Calculations with r2SCAN in the unnamed code supplied the volume per atom and density for the 14 crystals of space group P-6 listed here. Mean atomic masses follow from the chemical formulas and are therefore not computed quantities.

```
crystal	mean atomic mass (u)	volume per atom (Å³)	density (g/cm³)
TiTaVN3	53.63	10.388	8.573
HfTaVN3	75.40	10.976	11.407
ZrTaVN3	60.86	11.046	9.148
TaWN2	98.20	11.168	14.601
TaMoC2	75.23	11.516	10.848
V3Ga3N8	33.86	12.894	4.361
Ti3Ni3SiGe2	54.78	13.469	6.754
TaReMoP3	92.67	14.660	10.497
TaWMoP3	92.28	14.875	10.301
Sr6AlGaN6	50.46	19.180	4.369
Ge3Sn3P5N3	55.07	20.431	4.475
Zr3Sn3P5N3	59.05	23.866	4.108
LuSc7Te	68.58	24.864	4.580
Ba2CuS3	72.40	34.714	3.463
```

The spread in volume per atom is bounded by TiTaVN3, at 10.388 Å³, and Ba2CuS3, at 34.714 Å³. Where the density is higher, the volume per atom is generally smaller.

The tendency does not hold everywhere. For TaMoC2, the density is 10.848 g/cm³, above the 8.573 g/cm³ of TiTaVN3, but the volume per atom of TaMoC2, 11.516 Å³, is larger than that of TiTaVN3, 10.388 Å³. The higher density of TaMoC2 compared with TiTaVN3 follows entirely from its heavier atoms, with a mean atomic mass of 75.23 u against 53.63 u. This outweighs the larger volume per atom of TaMoC2. Averaged over the 7 crystals that contain tantalum, the volume per atom is 12.090 Å³. For the remainder, the average is 21.345 Å³.

Whether all of these crystals can be prepared is not something these calculations can settle, and several of them have so far existed only in theory.